Calculations with LDA in CP2K provided the density and Fermi velocity of the 6 crystals of three elements collected in the following table.

```
crystal  structure  density (g/cm³)  mean Fermi velocity (×10⁵ m/s)
ZrSiGe2       P3m1            4.550                             2.1
AlCuO2      P4/mmm            5.090                             1.9
Cr2SeS        P4mm            5.342                             2.3
SnSbCl        P3m1            5.390                             3.7
Mn2AsP       P-6m2            6.719                             3.3
CuPbO2        P4mm            8.798                             5.6
```

In general, the density tends to be higher where the Fermi velocity is higher. ZrSiGe2 and AlCuO2 do not follow the tendency. The Fermi velocity is 2.1 ×10⁵ m/s for ZrSiGe2 and 1.9 ×10⁵ m/s for AlCuO2, so higher for ZrSiGe2, while the density of ZrSiGe2 (4.550 g/cm³) is lower than that of AlCuO2 (5.090 g/cm³).